This table covers 11 crystals that contain lanthanum. Their formation energy, mean nearest-neighbour distance and density were obtained from calculations with WC in Quantum ESPRESSO 7.5.

| crystal | formation energy (eV/atom) | mean nearest-neighbour distance (Å) | density (g/cm³) |
|---|---|---|---|
| RbLaTi2O6 (P4/mmm) | -3.113 | 2.1056 | 5.750 |
| LaN (rock salt) | -1.401 | 2.6297 | 6.981 |
| LaCu2 (P6/mmm) | -0.191 | 2.6745 | 7.453 |
| La3GaO (Pm-3m) | -1.432 | 2.6765 | 6.906 |
| La3ScO (Pm-3m) | -1.173 | 2.7269 | 6.208 |
| LaS (rock salt) | -2.245 | 2.9064 | 5.779 |
| LaAg2 (P6/mmm) | -0.285 | 2.9414 | 8.388 |
| La3Te2S (I4/mmm) | -1.756 | 2.9692 | 6.462 |
| LaP (rock salt) | -1.566 | 2.9922 | 5.265 |
| LaSe (rock salt) | -2.024 | 3.0144 | 6.604 |
| LaTe (rock salt) | -1.601 | 3.1984 | 6.763 |

LaCu2 shows the highest formation energy in the table (-0.191 eV/atom), while RbLaTi2O6 shows the lowest formation energy (-3.113 eV/atom). On the whole, the formation energy increases with the density, though the trend admits exceptions. Take LaSe and LaP. The density of LaSe is higher, 6.604 g/cm³ against 5.265 g/cm³, but its formation energy, -2.024 eV/atom, is lower than that of LaP, -1.566 eV/atom.